# Table of net spin moment per atom, volume per atom and density for crystals that contain manganese

This table covers 21 crystals that contain manganese. For each, it gives the net spin moment per atom, volume per atom and density. We calculated them with PBEsol in GPAW.

```
crystal	net moment per atom (μB)	volume per atom (Å³)	density (g/cm³)
MnNiTe2 (R-3m)	0.820	19.7	7.782
K2MnS2 (Ibam)	1.000	26.2	2.499
MnCd2S3 (Imm2)	0.833	23.3	4.472
BaMnPd2 (P4/mmm)	1.124	20.1	8.375
MnInH3 (R3m)	0.198	8.0	7.174
MnCoPd3Pt3 (P-4m2)	0.937	14.2	14.873
MnAu2SnS4 (I-42m)	0.573	22.4	6.460
Mn6ZnSnC2 (P4/mmm)	0.812	11.1	8.025
Mn3Si (Cu3Au type)	1.199	11.2	7.163
MnGe3TeSe3 (P4/mmm)	0.621	21.9	6.038
MnFe2Sn (P4/mmm)	0.289	12.8	9.256
Ca2TiMnO6 (Fm-3m)	0.300	10.8	4.284
MnInO3 (P6_3/mmc)	0.739	11.5	6.273
NbMnSi2Pb2 (C2/m)	0.537	19.0	9.023
MgMnSb2 (P4/nmm)	0.000	21.4	6.256
VMnSbAs (P3m1)	0.882	17.0	7.377
MnCo4W3P4 (Pm)	0.249	11.7	11.438
MnAl4NiRu2 (Cmmm)	0.257	12.8	6.888
Mn3GeC (Pm-3m)	0.548	10.6	7.830
RbKMn2F6 (Fm-3m)	1.000	15.0	3.849
MnInF4 (P-43m)	0.000	18.0	3.771
```

In this set, the net spin moment per atom does not follow the volume per atom in any clear way.